Calculated change in volume per atom, distance to the site's neighbours and substitution energy, titanium-doped crystals

We calculate change in volume per atom, distance to the site's neighbours and substitution energy for 10 titanium-doped crystals with PBEsol, running Quantum ESPRESSO, and list the results below.

<table>
<tr><th>crystal</th><th>crystal structure</th><th>defect</th><th>change in volume (%)</th><th>mean distance to neighbours (Å)</th><th>substitution energy (eV)</th></tr>
<tr><td>WMoN2</td><td>P6_3/mmc</td><td>Ti-doped, cell of 32 atoms</td><td>-0.6</td><td>2.123</td><td>-3.618</td></tr>
<tr><td>InN</td><td>wurtzite</td><td>Ti-doped, cell of 36 atoms</td><td>-1.0</td><td>1.950</td><td>-3.115</td></tr>
<tr><td>Ga2InN3</td><td>P6_3mc</td><td>Ti-doped, cell of 36 atoms</td><td>-0.8</td><td>1.926</td><td>-2.812</td></tr>
<tr><td>TaNbC2</td><td>P3m1</td><td>Ti-doped, cell of 48 atoms</td><td>-0.3</td><td>2.198</td><td>-0.790</td></tr>
<tr><td>TaNbCr4</td><td>F-43m</td><td>Ti-doped, cell of 24 atoms</td><td>-0.4</td><td>2.861</td><td>-0.135</td></tr>
<tr><td>HfZn2</td><td>cubic Laves</td><td>Ti-doped, cell of 24 atoms</td><td>-1.1</td><td>2.997</td><td>0.138</td></tr>
<tr><td>HfMo2</td><td>cubic Laves</td><td>Ti-doped, cell of 24 atoms</td><td>-0.8</td><td>3.122</td><td>0.550</td></tr>
<tr><td>ZrHfO4</td><td>P-4m2</td><td>Ti-doped, cell of 24 atoms</td><td>-1.8</td><td>1.879</td><td>1.349</td></tr>
<tr><td>TaAlO4</td><td>Cmmm</td><td>Ti-doped, cell of 24 atoms</td><td>-1.3</td><td>1.955</td><td>1.370</td></tr>
<tr><td>ZrO2</td><td>P2_1/c</td><td>Ti-doped, cell of 24 atoms</td><td>-1.9</td><td>2.087</td><td>1.554</td></tr>
</table>

The table shows the substitution energy mostly running against the change in volume per atom: larger change in volume per atom, lower substitution energy. Not every pair follows the pattern. For Ti-doped TaNbCr4 and Ti-doped InN, the changes in volume per atom are -0.4 % and -1.0 %, so Ti-doped TaNbCr4 has the larger change in volume per atom, yet the substitution energies are -0.135 eV and -3.115 eV, and the substitution energy of Ti-doped TaNbCr4 is the higher one.

The 3 crystals that contain oxygen have a mean change in volume per atom of -1.7 %. The others average -0.7 %. Among these crystals, Ti-doped TaNbC2 shows the largest change in volume per atom (-0.3 %), while Ti-doped ZrO2 shows the smallest (-1.9 %). The energies listed are for neutral defects, where atoms move to or from the pure elements.